# Crystals that contain germanium and their densities of states near the Fermi level

This table covers 6 crystals that contain germanium. Their densities of states near the Fermi level were calculated with LDA using PySCF. Structural relaxation preceded these calculations and was done with r2SCAN+D3(BJ). Mean atomic masses in the table come directly from the formulas, not from the calculations.

| crystal | structure | mean atomic mass (u) | DOS within 0.2 eV of the Fermi level (states/eV per atom) |
|---|---|---|---|
| SiGeP2Cl2 | Pmm2 | 39 | 0.36 |
| Ge3Se4S2 | P-3m1 | 66 | 0.22 |
| GeC | rock salt | 42 | 0.42 |
| GeC | NiAs type | 42 | 0.26 |
| GeP | R3m | 52 | 0.05 |
| GeC | WC type | 42 | 0.36 |

- Crystals with a higher mean atomic mass tend to have a lower density of states near the Fermi level.
- GeC (rock salt) runs against this tendency: its mean atomic mass of 42 u is higher than that of SiGeP2Cl2 (39 u), yet its density of states near the Fermi level, 0.42 states/eV per atom, is higher than the 0.36 states/eV per atom of SiGeP2Cl2.
- Averaged over the 3 crystals that contain carbon, the density of states near the Fermi level is 0.35 states/eV per atom, against 0.21 states/eV per atom for the rest.